**Band gap, volume per atom and density for crystals that contain cadmium**

Below you will find 8 crystals that contain cadmium. Their band gap, volume per atom and density were computed with PBE in VASP. The mean atomic mass does not come out of the calculations but follows from the chemical formula.

| crystal | mean atomic mass (u) | band gap (eV) | volume per atom (Å³) | density (g/cm³) |
|---|---|---|---|---|
| CdTe2 (Pnnm) | 122.54 | 0.00 | 33.1 | 6.14 |
| Cd2HgSe3 (P3m1) | 110.39 | 0.00 | 30.2 | 6.07 |
| Cd3HgSe4 (P-4m2) | 106.71 | 0.07 | 30.1 | 5.88 |
| CdSe (wurtzite) | 95.69 | 0.54 | 29.9 | 5.30 |
| CrCd2 (P6/mmm) | 92.27 | 0.00 | 20.0 | 7.65 |
| Cd4SeS3 (P-43m) | 78.10 | 0.88 | 27.0 | 4.80 |
| CdSb2O4 (P-3m1) | 59.99 | 0.44 | 17.0 | 5.85 |
| Mg2CdS3 (I4/mmm) | 42.87 | 1.25 | 18.9 | 3.76 |

If you compare pairs of crystals, the one with the larger band gap mostly has the lower density.